Table of effective hole mass, effective electron mass and band gap for crystals of two elements

This table collects calculated effective hole mass, effective electron mass and band gap for 17 crystals of two elements, obtained with PBEsol in FLEUR. The geometries used here come from an earlier relaxation with PBE. The mean atomic mass is given by the composition and needs no calculation.

```
crystal               hole mass (mₑ)  electron mass (mₑ)  mean atomic mass (u)  band gap (eV)
Gd2O3 (P-3m1)                    1.0               3.075                 72.50          2.880
Sc2O3 (P-3m1)                    0.8               0.924                 27.58          3.362
ZrO2 (fluorite)                  0.7               0.791                 41.07          3.240
NaF (CsCl type)                  2.7               0.526                 20.99          5.546
NaS (P6_3/mmc)                   0.9               0.444                 27.52          1.122
Li2Se (antifluorite)             0.6               0.374                 30.95          2.841
NaCl (CsCl type)                 1.3               0.365                 29.22          3.836
Al4C3 (R-3m)                     0.7               0.342                 20.57          1.259
SiC (zinc blende)                0.5               0.292                 20.05          1.255
KI (CsCl type)                   0.9               0.290                 83.00          3.143
Si9Pb (I-4)                      0.2               0.261                 46.00          0.407
NaI (CsCl type)                  0.8               0.244                 74.95          2.186
PbSe (P6_3/mmc)                  0.2               0.219                143.09          1.114
MgTe (wurtzite)                  0.4               0.165                 75.95          2.256
GaN (zinc blende)                0.3               0.140                 41.87          1.502
PbSe (rock salt)                 0.1               0.121                143.09          0.350
ZnSe (wurtzite)                  0.2               0.085                 72.18          1.065
```

Of all entries, NaF has the largest effective hole mass (2.7 mₑ) and PbSe (rock salt) the smallest effective hole mass (0.1 mₑ). Most crystals with a larger effective hole mass also show a larger band gap. The tendency does not hold for NaS and Li2Se. Although NaS has a larger effective hole mass, 0.9 mₑ against 0.6 mₑ, its band gap of 1.122 eV is smaller than the 2.841 eV of Li2Se. Gd2O3 and Sc2O3 also depart from the tendency. Although Gd2O3 has the larger effective hole mass of the two (1.0 mₑ against 0.8 mₑ), its band gap of 2.880 eV is smaller than the 3.362 eV found for Sc2O3. For the 4 crystals that contain sodium, the mean effective hole mass is 1.4 mₑ, against 0.5 mₑ for the rest.